Here we look at 14 crystals of four elements. Their minimum direct gap and effective electron mass, given in the table, come from calculations with PBEsol carried out in GPAW 26.7.0. Unlike the other columns, the mean atomic mass needs no calculation of this kind, since it follows from the formula.

```
crystal	minimum direct gap (eV)	mean atomic mass (u)	electron mass (mₑ)
BaSc2TiO6 (Imm2)	2.938	37.11	3.3
AuBiP2O7 (C2)	3.220	52.72	1.6
ZrTi2GeO8 (I-4m2)	1.790	32.30	1.0
ZrSiGeO6 (P2)	4.697	31.99	0.8
ScAlCu2O4 (C2/m)	2.018	32.88	0.7
ScAlCu2O4 (P-3m1)	2.220	32.88	0.6
LiMgHBr2 (P2/m)	4.008	38.41	0.5
CaZrSeO2 (P4/mmm)	2.402	48.45	0.4
HfFe2MoSb2 (R3m)	0.433	104.94	0.4
Rb2CdPbBr6 (P4/mmm)	1.791	97.00	0.3
Al3InAs2P2 (Pmm2)	1.267	50.94	0.3
CaAl2SnO6 (R32)	1.238	30.87	0.3
Na3LiZn2S4 (Imm2)	1.572	33.49	0.2
MgZnCd2O4 (Cm)	0.372	47.31	0.1
```

There is a general tendency for the effective electron mass to be larger in crystals whose minimum direct gap is larger, even if not every pair follows it. One exception is LiMgHBr2 compared with ZrTi2GeO8. Its minimum direct gap of 4.008 eV exceeds the 1.790 eV of ZrTi2GeO8, while its effective electron mass of 0.5 mₑ is smaller than the 1.0 mₑ of ZrTi2GeO8. The minimum direct gap ranges from 0.372 eV for MgZnCd2O4 up to 4.697 eV for ZrSiGeO6.